# Band gap, mean nearest-neighbour distance and ionisation energy for a set of films that contain sulfur

Table contents: band gap, mean nearest-neighbour distance and ionisation energy of 11 films that contain sulfur, from PBE+D3(BJ) calculations performed with SIESTA.

```
crystal	crystal structure	film	band gap (eV)	mean nearest-neighbour distance (Å)	ionisation energy (eV)
Li2SO4(001)	P2_1/c	8.0 Å	5.9	1.62	7.1
MgCdSeS(11-20)	P3m1	4.2 Å	2.9	2.47	6.3
ZnHgSeS(11-20)	P3m1	4.1 Å	2.4	2.39	6.1
Zn2Cd2TeS3(11-20)	–	8 Å, Te at the surface	2.4	2.41	5.8
CdZnS2(11-20)	R3m	6.0 Å	2.2	2.37	5.9
CdS(10-10)	wurtzite	3.6 Å	2.2	2.49	5.8
Cd2SeS(11-20)	P3m1	6.4 Å	2.0	2.55	6.0
CdHgS2(11-20)	P3m1	8.4 Å	1.6	2.52	6.0
Ba2SO(11-20)	R-3m	6.2 Å	1.5	2.72	2.8
BaS2(001)	Cmcm	6.0 Å	1.1	2.47	3.7
In2CuPS2(100)	I-4m2	4.0 Å	0.9	2.41	4.9
```

The band gap ranges from 0.9 eV for In2CuPS2(100) to 5.9 eV for Li2SO4(001). The data show a general trend of band gap rising with ionisation energy. Compared with Zn2Cd2TeS3(11-20), Cd2SeS(11-20) has a higher ionisation energy (6.0 eV against 5.8 eV), while its band gap is smaller (2.0 eV against 2.4 eV).